Listed here are 12 carbon vacancies with their defect formation energy, outward shift of the neighbours and maximum gap near the Fermi level, each obtained from a PBEsol calculation in VASP.

| crystal | crystal structure | defect | defect formation energy (eV) | mean outward shift of neighbours (Å) | max. gap near the Fermi level (eV) |
|---|---|---|---|---|---|
| CaH2CClO3 | C2/m | C vacancy, cell of 31 atoms | 3.158 | −0.560 | 2.418 |
| CaCO3 | R-3c | C vacancy, cell of 29 atoms | 6.656 | −0.468 | 3.000 |
| CaMgC2O6 | R-3 | C vacancy, cell of 39 atoms | 10.024 | −0.232 | 3.031 |
| SiC | Imm2 | C vacancy, −3% biaxial strain in the (110) plane, cell of 31 atoms | 4.056 | −0.058 | 1.020 |
| GeSiC2 | P-4m2 | C vacancy (next to 4 Si), cell of 31 atoms | 4.163 | −0.026 | 1.059 |
| HfSiC2 | P3m1 | C vacancy (site 3 of 6), cell of 35 atoms | 1.591 | 0.032 | 0.688 |
| Si4GeC5 | P3m1 | C vacancy (site 1 of 5), cell of 39 atoms | 4.029 | 0.039 | 0.515 |
| CO2 | P4_12_12 | C vacancy, cell of 23 atoms | 5.120 | 0.047 | 6.025 |
| TiSi5C6 | P3m1 | C vacancy (site 5 of 6), cell of 47 atoms | 3.384 | 0.057 | 0.698 |
| ScAlCO | P6_3mc | C vacancy, cell of 31 atoms | 2.509 | 0.081 | 0.816 |
| C | diamond | C vacancy, cell of 53 atoms | 6.200 | 0.120 | 2.001 |
| TiSiC2 | P3m1 | C vacancy (site 3 of 6), cell of 35 atoms | 2.780 | 0.178 | 0.824 |

Among these crystals, the C vacancy in CaMgC2O6 has the highest defect formation energy (10.024 eV) and the C vacancy in HfSiC2 the lowest (1.591 eV). As a rule, a larger maximum gap near the Fermi level goes along with a higher defect formation energy in this table. For the C vacancy in CaH2CClO3 and the C vacancy in SiC, things go the other way: the C vacancy in CaH2CClO3 leads in maximum gap near the Fermi level with 2.418 eV against 1.020 eV, but its defect formation energy is lower, at 3.158 eV compared with 4.056 eV. Taking the 3 crystals that contain calcium separately, their mean defect formation energy is 6.613 eV, and that of the others 3.759 eV.

Here the defects carry no charge, and the energies assume exchange of atoms with the pure elements.